Listed here are 10 films with (11-20) faces, each with its band gap, surface energy and electron affinity as calculated in the unnamed plane-wave code at the r2SCAN+rVV10 level.

| crystal | crystal structure | film | band gap (eV) | surface energy (J/m²) | electron affinity (eV) |
|---|---|---|---|---|---|
| ZrZnN2(11-20) | P3m1 | 6.5 Å | 2.5 | 1.782 | 2.09 |
| MgCN2(11-20) | P6_3/mmc | 8.1 Å | 3.6 | 0.999 | 1.77 |
| Al4SbAsP2(11-20) | R3m | 6.0 Å | 0.3 | 0.951 | 5.01 |
| NaBiO3(11-20) | R-3 | 5.6 Å | 1.4 | 0.943 | 5.45 |
| MgCdS2(11-20) | P3m1 | 6.1 Å | 3.0 | 0.658 | 3.41 |
| CdS(11-20) | wurtzite | 10.3 Å | 2.2 | 0.546 | 4.19 |
| CaClF(11-20) | P6_3/mmc | 3.9 Å | 6.2 | 0.532 | 2.21 |
| BaNiF6(11-20) | R-3m | 3.7 Å | 2.1 | 0.433 | 6.61 |
| MgZn2Te3(11-20) | P3m1 | 4.4 Å | 3.0 | 0.366 | 2.81 |
| Cs2TiBr3Cl3(11-20) | R3m | 14.8 Å | 1.9 | 0.199 | 4.84 |

The band gap ranges from 0.3 eV for Al4SbAsP2(11-20) up to 6.2 eV for CaClF(11-20). As a rule of thumb for this table, a larger band gap goes along with a smaller electron affinity, though not in every case. One exception to this is BaNiF6(11-20), which has a larger band gap than Al4SbAsP2(11-20) (2.1 eV against 0.3 eV), yet its electron affinity of 6.61 eV is larger than the 5.01 eV of Al4SbAsP2(11-20).